What follows is a table of formation energies for 6 crystals of three elements, computed with VASP 6.6.1 at the PBE level. No calculation is needed for the mean atomic mass, which is obtained from the composition given by the formula.

```
crystal     structure  mean atomic mass (u)  formation energy (eV/atom)
Al4Ni5Cu7       P-43m                 52.89                       -0.30
ZrPtSi2          Pmma                 85.62                       -0.68
B3As2N           P3m1                 32.71                        0.21
Dy4Co3Ge12       Pmm2                 89.39                       -0.50
ZrAlFe           Amm2                 58.02                       -0.42
ZrHfBe10       P6/mmm                 29.99                       -0.24
```

As a rule, though not without exceptions, the crystals whose formation energy is higher are those whose mean atomic mass is lower. Set against ZrHfBe10, B3As2N breaks the pattern: with 0.21 eV/atom its formation energy is higher than the -0.24 eV/atom of ZrHfBe10, but with 32.71 u its mean atomic mass is higher than the 29.99 u of ZrHfBe10. Among the crystals listed, the highest formation energy belongs to B3As2N (0.21 eV/atom) and the lowest formation energy to ZrPtSi2 (-0.68 eV/atom). Averaged over the 3 crystals that contain zirconium, the formation energy is -0.45 eV/atom. For the remaining crystals the mean is -0.20 eV/atom.